**Computed mean nearest-neighbour distance, formation energy and band gap for a set of crystals of space group R32**

The following table contains calculated values of mean nearest-neighbour distance, formation energy and band gap for 17 crystals of space group R32. The calculations were carried out in VASP with r2SCAN.

| crystal | mean nearest-neighbour distance (Å) | formation energy (eV/atom) | band gap (eV) |
|---|---|---|---|
| Ru5Mo3 | 2.505 | 0.12 | 0.00 |
| Ta3Al2W3 | 2.609 | -0.14 | 0.00 |
| In5Au6Bi | 2.807 | -0.24 | 0.00 |
| Pd3Se2 | 2.544 | -0.32 | 0.00 |
| Sc2PbB2S7 | 2.039 | -1.01 | 2.52 |
| TaNb2N3 | 2.225 | -1.37 | 0.00 |
| CdSnO3 | 2.112 | -1.62 | 1.12 |
| ZnSnO3 | 2.031 | -1.75 | 1.83 |
| GaInO3 | 2.031 | -1.93 | 2.32 |
| BaHfFe2O6 | 2.025 | -2.38 | 0.23 |
| HfAl2PbO6 | 1.968 | -2.84 | 2.81 |
| Sc2ZrPbO6 | 2.058 | -3.10 | 2.80 |
| CaTiAl2O6 | 1.891 | -3.20 | 2.49 |
| BaHfAl2O6 | 1.991 | -3.21 | 3.76 |
| BaZrAl2O6 | 1.995 | -3.21 | 3.53 |
| CaZrAl2O6 | 1.933 | -3.41 | 4.19 |
| CaHfAl2O6 | 1.929 | -3.41 | 4.53 |

It can be seen that formation energy and band gap mostly run in opposite directions: the crystals with a higher formation energy usually have a smaller band gap. The trend does not hold everywhere. Compared with BaHfFe2O6, Sc2PbB2S7 has a higher formation energy (-1.01 eV/atom against -2.38 eV/atom), but its band gap is larger (2.52 eV against 0.23 eV). The 11 crystals that contain oxygen have a mean formation energy of -2.73 eV/atom. For the others, a mean of -0.49 eV/atom is found.